Calculated work function, mean nearest-neighbour distance and surface energy of films with (100) faces that contain silicon

For 12 films with (100) faces that contain silicon, the table reports the work function, mean nearest-neighbour distance and surface energy as calculated with PBEsol in VASP.

| crystal | crystal structure | film | work function (eV) | mean nearest-neighbour distance (Å) | surface energy (J/m²) |
|---|---|---|---|---|---|
| BaMgSi(100) | P4/nmm | 11.5 Å | 3.00 | 2.927 | 0.88 |
| ZrSiTe(100) | P4/nmm | 9.2 Å | 4.43 | 2.719 | 1.61 |
| NbWMoSi6(100) | Fmm2 | 6.8 Å | 4.18 | 2.558 | 2.40 |
| HfTiSi2(100) | Pmn2_1 | 7.4 Å | 3.84 | 2.479 | 2.14 |
| LaCu2Si2(100) | I4/mmm | 4.1 Å | 3.80 | 2.467 | 1.59 |
| Ti2Ni2SiGe(100) | Pmn2_1 | 7.3 Å | 4.50 | 2.360 | 2.64 |
| FeMoSi2(100) | P2_1 | 9.3 Å | 3.94 | 2.346 | 2.97 |
| CoIrSi2(100) | P2_1 | 13.7 Å | 4.86 | 2.326 | 2.55 |
| NiPdSi2(100) | Pmn2_1 | 10.2 Å | 4.77 | 2.297 | 1.79 |
| CoNiSi2(100) | P2_1 | 4.4 Å | 4.81 | 2.267 | 1.61 |
| NiSi(100) | Pnma | 12.8 Å | 4.88 | 2.263 | 2.44 |
| CoCuSi2(100) | Pmn2_1 | 10.2 Å | 4.79 | 2.254 | 1.98 |

Of all entries, BaMgSi(100) has the largest mean nearest-neighbour distance (2.927 Å) and CoCuSi2(100) the smallest mean nearest-neighbour distance (2.254 Å). As a rule, the mean nearest-neighbour distance is smaller where the work function is larger, with some exceptions. One exception involves ZrSiTe(100) and LaCu2Si2(100). The work function of ZrSiTe(100) (4.43 eV) exceeds that of LaCu2Si2(100) (3.80 eV), while its mean nearest-neighbour distance (2.719 Å) is larger than that of LaCu2Si2(100) (2.467 Å). CoIrSi2(100) and CoCuSi2(100) also break the tendency. The work function of CoIrSi2(100) is larger (4.86 eV against 4.79 eV), but its mean nearest-neighbour distance is larger, at 2.326 Å against 2.254 Å.